Table of elastic constant C11, shear modulus and Poisson's ratio for crystals that contain carbon

For 13 crystals that contain carbon, we calculated the elastic constant C11, shear modulus and Poisson's ratio with PET-OMAD-S, using UPET, and gathered the results in the table.

| crystal | structure | C11 (GPa) | shear modulus (GPa) | Poisson's ratio |
|---|---|---|---|---|
| Ta2Nb2BC | P-3m1 | 359.4 | 80.7 | 0.32 |
| SrScB4C4 | P4/m | 470.7 | 102.5 | 0.23 |
| TiNbC2 | P4/mmm | 464.5 | 159.4 | 0.24 |
| HfVCN | R3m | 485.6 | 167.3 | 0.24 |
| TiC | rock salt | 543.1 | 157.2 | 0.26 |
| SrB2C2 | I4/mcm | 384.9 | 94.0 | 0.21 |
| Ti4C3N | Pm-3m | 544.1 | 167.4 | 0.24 |
| NbMo2CN2 | P-6m2 | 542.3 | 191.7 | 0.26 |
| ZrHf2C2N | P3m1 | 443.1 | 163.0 | 0.22 |
| TiAlC2 | P4/mmm | 403.1 | 83.1 | 0.35 |
| Ta6CN2 | P312 | 425.9 | 133.5 | 0.28 |
| TaC | P6_3/mmc | 336.4 | 83.0 | 0.35 |
| NbC | rock salt | 535.1 | 133.9 | 0.28 |

Crystals with a higher elastic constant C11 tend to have a higher shear modulus as well, though not in every case. TiC and HfVCN go against this trend. TiC has the higher elastic constant C11 (543.1 GPa against 485.6 GPa), yet its shear modulus is lower, at 157.2 GPa against 167.3 GPa. A further case involves NbC and ZrHf2C2N: although NbC has the higher elastic constant C11, 535.1 GPa to the 443.1 GPa of ZrHf2C2N, the shear modulus of NbC is lower, 133.9 GPa against 163.0 GPa. The 3 crystals that contain tantalum have a mean elastic constant C11 of 373.9 GPa, compared with 481.6 GPa for the rest. Take SrScB4C4 and TiNbC2. Their elastic constants C11 are almost equal, at 470.7 GPa and 464.5 GPa, while their shear moduli, at 102.5 GPa and 159.4 GPa, are clearly different.